For this table I ran CP2K 2026.2 with PBE on 13 point defects in crystals that contain tellurium and took their defect formation energy, outward shift of the neighbours and maximum shift of a host atom from the output.

```
crystal      crystal structure                                                       defect  defect formation energy (eV)  mean outward shift of neighbours (Å)  max. shift of a host atom (Å)
Hg5Te2S3                   R3m                   Hg vacancy (site 5 of 5), cell of 29 atoms                         1.146                                -0.398                            0.4
GeTe                       R3m                                 Te vacancy, cell of 31 atoms                         2.568                                -0.327                            0.4
Cd5TeSe4                   R3m                   Se vacancy (site 4 of 4), cell of 29 atoms                         2.620                                -0.276                            0.9
ZnCdTe2                   P3m1                                 Cd vacancy, cell of 35 atoms                         2.303                                -0.252                            0.3
SbAsTe2S                     –     Sb-on-Te antisite (3-fold site), sheet, cell of 35 atoms                         0.389                                -0.220                            0.4
CdHg2Te2Se                P3m1  Se-on-Te antisite (next to 1 Cd and 3 Hg), cell of 24 atoms                         0.053                                -0.114                            0.1
BiSbTe2Se                    –  Te vacancy (next to 2 Bi and 1 Sb), sheet, cell of 19 atoms                         1.373                                -0.086                            0.2
GeBiSbTe4                    –                          Ge vacancy, sheet, cell of 27 atoms                         1.611                                -0.075                            0.3
Sn4PbTe5                I4/mmm                   Sn vacancy (site 1 of 2), cell of 29 atoms                         1.479                                 0.009                            0.2
SrCaTeS                    R3m                          Sr-on-Ca antisite, cell of 28 atoms                        -0.029                                 0.069                            0.1
CsRbTeSe4                   Cm            Te-on-Se antisite (site 2 of 2), cell of 28 atoms                         0.202                                 0.075                            0.1
ZnCd3Te2Se2               P3m1  Te-on-Se antisite (next to 3 Cd and 1 Zn), cell of 32 atoms                         0.280                                 0.120                            0.1
Pb3TeSeS                  P3m1          Pb vacancy (next to 3 S and 3 Se), cell of 23 atoms                         2.190                                 0.171                            0.3
```

The spread in outward shift of the neighbours is set by the Pb vacancy in Pb3TeSeS, at 0.171 Å, and the Hg vacancy in Hg5Te2S3, at -0.398 Å. Where the outward shift of the neighbours is larger, the maximum shift of a host atom is mostly smaller. One case that goes against this is the Pb vacancy in Pb3TeSeS and the Se-on-Te antisite in CdHg2Te2Se: the Pb vacancy in Pb3TeSeS has the larger outward shift of the neighbours of the two (0.171 Å against -0.114 Å), yet its maximum shift of a host atom of 0.3 Å is larger than the 0.1 Å of the Se-on-Te antisite in CdHg2Te2Se.